For 17 crystals of four elements I have put together the shear modulus, elastic constant C33 and maximum zone-centre phonon frequency without LO shift below. None of these numbers are measured. They come from PBEsol calculations run in SIESTA.

| crystal | shear modulus (GPa) | C33 (GPa) | max. phonon at Γ, no LO shift (cm⁻¹) |
|---|---|---|---|
| AlGa2SbP2 (P3m1) | 38.46 | 145 | 402 |
| CaLi4CdSi2 (R-3m) | 17.64 | 82 | 404 |
| MgGeSeS (R3m) | 39.13 | 103 | 261 |
| CoPdSeO (R3m) | 34.57 | 393 | 586 |
| Li2AlGaGe2 (R3m) | 49.36 | 133 | 378 |
| MgSnPbTe3 (P3m1) | 24.78 | 66 | 199 |
| SrSn2PbO6 (P4/mmm) | 89.78 | 294 | 737 |
| Ba2ZrTaO6 (P4/mmm) | 100.25 | 352 | 659 |
| TlSbPBr (R3m) | 16.23 | 45 | 282 |
| BaNa4S2Cl2 (P4/mmm) | 7.18 | 35 | 330 |
| MgCd3SeS3 (R3m) | 16.06 | 97 | 339 |
| ZnHgTeSe (R3m) | 14.63 | 84 | 183 |
| Sr2H2BrCl (P4mm) | 23.89 | 52 | 940 |
| Sr2Y2P2C (P-6m2) | 21.37 | 99 | 431 |
| MgHgTeSe (R3m) | 12.64 | 56 | 259 |
| ZnPdPb2O6 (R3) | 35.92 | 110 | 557 |
| MgCdHgTe3 (P3m1) | 12.79 | 64 | 259 |

The shear modulus ranges from 7.18 GPa for BaNa4S2Cl2 up to 100.25 GPa for Ba2ZrTaO6. There is a tendency for a higher elastic constant C33 to go with a higher shear modulus. It is a tendency, not a strict rule. Compare ZnHgTeSe with Sr2H2BrCl: the elastic constant C33 is 84 GPa for ZnHgTeSe and 52 GPa for Sr2H2BrCl, so ZnHgTeSe has the higher elastic constant C33. Even so, its shear modulus of 14.63 GPa is lower than the 23.89 GPa of Sr2H2BrCl. A further case is CoPdSeO compared with Li2AlGaGe2. Its elastic constant C33 is higher, 393 GPa rather than 133 GPa, while its shear modulus is lower, 34.57 GPa rather than 49.36 GPa. Among the 4 crystals that contain oxygen, the shear modulus averages 65.13 GPa, while the other crystals average 22.63 GPa.